I calculated the surface energy, electron affinity, ionisation energy and minimum direct gap of 10 films with (100) faces with r2SCAN+D3(BJ)-ATM, using the unnamed plane-wave code, and the values are collected in the table below.

```
crystal         crystal structure    film  surface energy (J/m²)  electron affinity (eV)  ionisation energy (eV)  minimum direct gap (eV)
Li2MgZrO4(100)              I-4m2   4.2 Å                   1.08                     1.1                     5.5                     4.37
Ga2InAs3(100)                Imm2   4.1 Å                   0.62                     3.5                     5.4                     2.00
ZnAlNO(100)                Pca2_1  13.7 Å                   1.90                     3.5                     5.7                     2.25
HfO2(100)                P4_2/nmc   9.0 Å                   1.88                     1.6                     5.3                     3.83
Al2GaInN4(100)                I-4   9.1 Å                   3.03                     4.3                     5.0                     0.80
SrCl2(100)                   Pnnm  13.2 Å                   0.36                     2.0                     7.8                     5.79
GaCuS2(100)                Pmn2_1   3.8 Å                   0.46                     3.9                     5.4                     1.42
SrAlGaSe4(100)             P4/nbm  11.5 Å                   0.36                     3.7                     6.3                     2.67
MgH2(100)                  rutile  15.6 Å                   0.75                     2.5                     6.4                     4.22
SiGeO4(100)                  Cmmm  12.3 Å                   1.51                     4.7                     8.4                     3.75
```

As far as I can see, electron affinity tends to drop as minimum direct gap rises in this set. SiGeO4(100) and Ga2InAs3(100) don't fit the trend. Although SiGeO4(100) has the larger minimum direct gap (3.75 eV versus 2.00 eV), its electron affinity is larger: 4.7 eV against 3.5 eV. I averaged the minimum direct gap separately: 1.72 eV for the 4 crystals that contain gallium, and 4.04 eV for the rest.